### Density and volume per atom for a set of crystals that contain bromine

In the table below are the density and volume per atom of 9 crystals that contain bromine. These values were not taken from elsewhere but calculated by us with LDA in VASP 6.6.1. The mean atomic mass in the table is not a result of the calculations but follows directly from the formula.

```
crystal            structure  density (g/cm³)  volume per atom (Å³)  mean atomic mass (u)
LiRhBr2                 Cmcm             5.80                 19.29                    67
Cs2AgBiBr6             Fm-3m             5.29                 33.33                   106
CsGeBr3     cubic perovskite             4.75                 31.10                    89
CsSnBr3     cubic perovskite             4.48                 36.40                    98
RbBr               CsCl type             4.38                 31.33                    83
LiBr               rock salt             3.85                 18.71                    43
RbBr               NiAs type             3.70                 37.15                    83
HBr                     Fmmm             3.30                 20.35                    40
Na2BrCl                 R-3m             3.00                 22.32                    40
```

Of all the entries, LiRhBr2 shows the highest density, namely 5.80 g/cm³, and Na2BrCl the lowest, namely 3.00 g/cm³. The table suggests that a higher density goes, more often than not, with a higher mean atomic mass. This tendency does not hold everywhere. LiRhBr2 has a higher density than CsSnBr3 (5.80 g/cm³ against 4.48 g/cm³), yet its mean atomic mass of 67 u is lower than the 98 u of CsSnBr3. Density is the mean atomic mass divided by the volume per atom, so CsSnBr3 can have heavier atoms than LiRhBr2 and still be less dense if they occupy enough space. This is the case here, with a volume per atom of 36.40 Å³ for CsSnBr3 compared with 19.29 Å³ for LiRhBr2. Taking the mean density separately, we obtain 4.84 g/cm³ for the 3 crystals that contain caesium and 4.00 g/cm³ for all others.